## Crystals that contain silicon: elastic constant C11, shear modulus and formation energy

Values of elastic constant C11, shear modulus and formation energy are given for 13 crystals that contain silicon. All were obtained from PET-MAD-S 1.6 calculations performed with UPET 0.3.1.

```
crystal	structure	C11 (GPa)	shear modulus (GPa)	formation energy (eV/atom)
CdAg2SiSe4	I-4	63.1	12	-0.450
Cu2HgSiS4	I-4	95.4	25	-0.494
ZnSiAsP	R3m	126.1	39	-0.181
Si2Sn3C3	P3m1	174.2	60	0.724
BSi2As	I-42d	180.8	76	-0.095
YNbCu2Si4	P4mm	196.0	78	-0.422
SrSiN2	P4/nmm	248.6	87	-1.114
Ta2SiC	R-3m	291.6	82	-0.510
Ti2WSiC2	P6_3mc	315.2	119	-0.721
TiSi5N8	I-4	325.4	108	-1.220
TiSi2C3	P3m1	388.7	116	-0.264
Si2PbN4	R3m	391.8	107	-0.180
V4MoSi3	I4/mcm	409.2	115	-0.560
```

Where the elastic constant C11 is higher, the shear modulus is mostly higher too. Si2PbN4 and Ti2WSiC2 are one exception. Si2PbN4 has the higher elastic constant C11 of the two, 391.8 GPa compared with 315.2 GPa, while its shear modulus, 107 GPa, is lower than that of Ti2WSiC2, 119 GPa.

V4MoSi3 has the highest elastic constant C11 in the table, 409.2 GPa. The lowest value, 63.1 GPa, belongs to CdAg2SiSe4. The 3 crystals in the table that contain titanium differ in mean elastic constant C11 from the others: 343.1 GPa compared with 217.7 GPa.